Computed values of band gap and minimum optical phonon frequency for crystals that contain nitrogen

In the following table I have gathered the band gap and minimum optical phonon frequency of 6 crystals that contain nitrogen, which were obtained from WC calculations carried out in Quantum ESPRESSO.

| crystal | structure | band gap (eV) | min. optical phonon at Γ (cm⁻¹) |
|---|---|---|---|
| NaN3 | R-3m | 4.0 | 123.3 |
| ScInN2 | P4/mmm | 0.5 | 150.0 |
| Sc3InN4 | Pm-3m | 0.3 | 158.2 |
| GaInN2 | P3m1 | 0.2 | 104.4 |
| YScN2 | P4/mmm | 0.0 | -172.5 |
| InN | wurtzite | 0.0 | 83.3 |

The band gap and the minimum optical phonon frequency appear to be linked, since a larger band gap generally comes with a higher minimum optical phonon frequency in this set. Not all crystals fit this pattern, as the case of NaN3 and Sc3InN4 shows: the band gap of NaN3 is larger (4.0 eV against 0.3 eV), while its minimum optical phonon frequency is lower (123.3 cm⁻¹ against 158.2 cm⁻¹).

Whenever a frequency in the table is negative, it indicates an imaginary mode, and the structure is then not stable in this form.